### Table of maximum gap near the Fermi level, maximum atomic spin moment and substitution energy for point defects in crystals that contain sulfur

The table below lists maximum gap near the Fermi level, maximum atomic spin moment and substitution energy for 6 point defects in crystals that contain sulfur. All values were calculated with r2SCAN+rVV10 in the unnamed code.

```
crystal	crystal structure	defect	max. gap near the Fermi level (eV)	max. spin moment of an atom (μB)	substitution energy (eV)
CdS	zinc blende	Ir-doped, cell of 32 atoms	0.6	1.563	3.5
SnS2	P6_3mc	Au-doped, cell of 54 atoms	0.4	0.255	2.4
Sb2S3	Pnma	V-doped, cell of 40 atoms	0.6	1.863	-1.2
ZnS	P6_3mc	Ru-doped, cell of 32 atoms	0.3	1.303	3.4
HfS2	CdI2 type	Mn-doped, cell of 27 atoms	0.7	3.168	3.6
BeS	zinc blende	Sb-doped, cell of 54 atoms	2.0	0.202	5.2
```

For substitution energy, Sb-doped BeS is at the top with 5.2 eV. V-doped Sb2S3 is at the bottom with -1.2 eV. Crystals with a higher substitution energy mostly have a larger maximum gap near the Fermi level as well. It is a tendency, not a strict rule. Compare Ru-doped ZnS with V-doped Sb2S3. Ru-doped ZnS has the higher substitution energy of the two, 3.4 eV against -1.2 eV. Its maximum gap near the Fermi level is still smaller, 0.3 eV against 0.6 eV.

The defects are neutral. Their energies are for atoms exchanged with the pure elements.